Crystals of three elements and their mean nearest-neighbour distance and transverse speed of sound

So far, 18 crystals of three elements have been calculated with optB88-vdW in SIESTA, and their mean nearest-neighbour distance and transverse speed of sound are listed in the table. Unlike the other columns, the mean atomic mass comes from the formula and not from the calculations.

| crystal | structure | mean atomic mass (u) | mean nearest-neighbour distance (Å) | transverse speed of sound (km/s) |
|---|---|---|---|---|
| Mg3ZnO4 | P4/mmm | 25.29 | 2.12 | 5.1 |
| Mg3ZnO4 | Cmmm | 25.29 | 2.12 | 5.0 |
| Si2CO6 | C2 | 18.24 | 1.51 | 4.4 |
| Y2PN | P4/mmm | 55.70 | 2.66 | 4.1 |
| InAlN2 | P-4m2 | 42.45 | 2.00 | 3.7 |
| V6NiCu | Pm-3 | 53.49 | 2.39 | 3.6 |
| AlIn3N4 | P-43m | 53.43 | 2.04 | 3.1 |
| La2PN | P4/mmm | 80.70 | 2.87 | 3.1 |
| TaNbAs2 | Imm2 | 105.92 | 2.64 | 3.0 |
| HfGeN2 | P4/mmm | 69.78 | 2.30 | 3.0 |
| ZnCdO2 | P4/mmm | 52.45 | 2.27 | 2.9 |
| SiGe2Sn | P-4m2 | 73.01 | 2.54 | 2.8 |
| ZrSnS4 | Imma | 56.36 | 2.59 | 2.5 |
| CdSnP2 | I-42d | 73.27 | 2.58 | 2.4 |
| ZnNi2Re | Pmmm | 92.24 | 2.56 | 2.4 |
| GaInAs2 | P-4m2 | 83.60 | 2.56 | 2.4 |
| BaLiAs | P-6m2 | 73.06 | 2.91 | 2.3 |
| Li2AgI3 | Cmc2_1 | 83.74 | 2.79 | 0.9 |

Crystals with a higher mean atomic mass mostly have a lower transverse speed of sound, though not in every case. The trend does not hold for TaNbAs2 and BaLiAs. Although TaNbAs2 has the higher mean atomic mass (105.92 u against 73.06 u), its transverse speed of sound is higher: 3.0 km/s against 2.3 km/s. For transverse speed of sound, the range runs from 0.9 km/s for Li2AgI3 up to 5.1 km/s for Mg3ZnO4 (P4/mmm).